Results table: density, mean nearest-neighbour distance and formation energy of crystals that contain zinc

Calculated with r2SCAN in GPAW, the density, mean nearest-neighbour distance and formation energy of 14 crystals that contain zinc are collected in the table below. The column for mean atomic mass follows from each formula and is not an output of the calculations. As a caveat, a calculation of this type cannot confirm that all of these crystals can be made. Some are known only on paper.

<table>
<tr><th>crystal</th><th>structure</th><th>density (g/cm³)</th><th>mean atomic mass (u)</th><th>mean nearest-neighbour distance (Å)</th><th>formation energy (eV/atom)</th></tr>
<tr><td>MgV2ZnF10</td><td>C2</td><td>3.632</td><td>27.3</td><td>1.9265</td><td>-3.186</td></tr>
<tr><td>Zn6P3IBr2</td><td>P31m</td><td>4.313</td><td>64.3</td><td>2.3734</td><td>-0.514</td></tr>
<tr><td>ZnCd2SeS2</td><td>P3m1</td><td>4.920</td><td>72.2</td><td>2.4804</td><td>-0.799</td></tr>
<tr><td>ZnF2</td><td>Pbcn</td><td>5.052</td><td>34.5</td><td>1.9907</td><td>-2.569</td></tr>
<tr><td>ZnSnAsP</td><td>Pmm2</td><td>5.066</td><td>72.5</td><td>2.4378</td><td>-0.270</td></tr>
<tr><td>Ba2ZnWS6</td><td>Fm-3m</td><td>5.204</td><td>71.6</td><td>2.5987</td><td>-1.276</td></tr>
<tr><td>Zn6Te5S</td><td>P31m</td><td>5.525</td><td>88.5</td><td>2.5087</td><td>-0.620</td></tr>
<tr><td>ZnSnSb2</td><td>I-42d</td><td>5.673</td><td>106.9</td><td>2.6845</td><td>-0.114</td></tr>
<tr><td>Zn2GaCuTe4</td><td>I-42m</td><td>5.792</td><td>96.8</td><td>2.5998</td><td>-0.465</td></tr>
<tr><td>LaZn3Si2</td><td>P6/mmm</td><td>5.973</td><td>65.2</td><td>2.6770</td><td>-0.172</td></tr>
<tr><td>Zn2CdO3</td><td>P3m1</td><td>6.147</td><td>48.5</td><td>1.9888</td><td>-1.422</td></tr>
<tr><td>ZnCdO2</td><td>Cm</td><td>6.285</td><td>52.4</td><td>2.0358</td><td>-1.359</td></tr>
<tr><td>ZnHg2Te3</td><td>P3m1</td><td>7.123</td><td>141.6</td><td>2.7409</td><td>-0.321</td></tr>
<tr><td>Zn3PbTe4</td><td>Pm-3m</td><td>7.184</td><td>114.2</td><td>2.9777</td><td>-0.199</td></tr>
</table>

Crystals with a higher formation energy mostly have a larger mean nearest-neighbour distance as well, though not in every case. One exception: Zn6P3IBr2 has the higher formation energy (-0.514 eV/atom against -1.276 eV/atom for Ba2ZnWS6), yet its mean nearest-neighbour distance (2.3734 Å) is smaller than that of Ba2ZnWS6 (2.5987 Å). ZnSnAsP and Zn6Te5S form a further exception. ZnSnAsP has the higher formation energy (-0.270 eV/atom against -0.620 eV/atom), yet its mean nearest-neighbour distance (2.4378 Å) is smaller than that of Zn6Te5S (2.5087 Å). Of all entries, ZnSnSb2 has the highest formation energy at -0.114 eV/atom, while MgV2ZnF10 has the lowest at -3.186 eV/atom.